Here are the density and volume per atom for 8 elemental crystals. All values were calculated with RPBE, using VASP.

```json
[
  {"crystal": "Tl (Pm-3n)", "density (g/cm³)": 10.0, "volume per atom (Å³)": 33.91},
  {"crystal": "Si (diamond)", "density (g/cm³)": 2.2, "volume per atom (Å³)": 20.77},
  {"crystal": "Pb (P6_3/mmc)", "density (g/cm³)": 10.4, "volume per atom (Å³)": 33.24},
  {"crystal": "Si (P-1)", "density (g/cm³)": 3.1, "volume per atom (Å³)": 14.81},
  {"crystal": "Sb (Fddd)", "density (g/cm³)": 6.7, "volume per atom (Å³)": 30.21},
  {"crystal": "In (P6_3/mmc)", "density (g/cm³)": 6.6, "volume per atom (Å³)": 28.80},
  {"crystal": "Ga (Cmce)", "density (g/cm³)": 5.5, "volume per atom (Å³)": 21.20},
  {"crystal": "B (P6_3/mmc)", "density (g/cm³)": 2.2, "volume per atom (Å³)": 7.99}
]
```

Looking down the columns, the crystals with the higher density usually also have the larger volume per atom. Pb and Tl go against this. The density of Pb is higher (10.4 g/cm³ against 10.0 g/cm³), but its volume per atom is smaller than that of Tl (33.24 Å³ against 33.91 Å³). To get the density, divide the mean atomic mass by the volume per atom. If the mass is in u and the volume in Å³, a factor of 1.6605 converts the result to g/cm³. Tl has the largest volume per atom in the table, 33.91 Å³, and B the smallest, 7.99 Å³.